The table below lists density of states near the Fermi level, defect formation energy and maximum shift of a host atom for 9 point defects in crystals that contain ruthenium. All values were calculated with PBEsol in Quantum ESPRESSO.

```
crystal,crystal structure,defect,DOS within 0.4 eV of the Fermi level (states/eV per atom),defect formation energy (eV),max. shift of a host atom (Å)
RuMo,WC type,"Ru-on-Mo antisite, +1.6% biaxial strain in the (0001) plane, cell of 36 atoms",0.984,-0.6,0.02
Zr2RuC,P6_3/mmc,"C vacancy, cell of 31 atoms",0.664,1.9,0.07
SrCaRu2O6,Amm2,"O vacancy (site 2 of 4), cell of 29 atoms",0.660,4.2,0.09
Al3Ru2,I4/mmm,"Al vacancy (next to 6 Al and 8 Ru), cell of 44 atoms",0.408,3.4,0.10
IrRu3O8,C2/m,"O vacancy (site 3 of 3), cell of 23 atoms",0.601,3.9,0.16
PtRu,P4/mmm,"O interstitial, cell of 33 atoms",1.299,2.0,0.21
TiRu3O8,R-3,"H interstitial, cell of 25 atoms",0.612,-0.8,0.25
ZrRu2,P6_3/mmc,"Zr vacancy, cell of 35 atoms",1.046,2.9,0.27
ZrRuP,P-62m,"Zr vacancy, cell of 26 atoms",0.484,3.4,0.37
```

- The maximum shift of a host atom of the Zr vacancy in ZrRuP is the largest in the set (0.37 Å). The maximum shift of a host atom of the Ru-on-Mo antisite in RuMo is the smallest (0.02 Å).
- In this table the maximum shift of a host atom and the density of states near the Fermi level show no clear relation.
- Mean maximum shift of a host atom: 0.24 Å for the 3 crystals that contain zirconium, 0.14 Å for the rest.

Each defect is neutral. Its energy counts atoms as exchanged with the pure elements.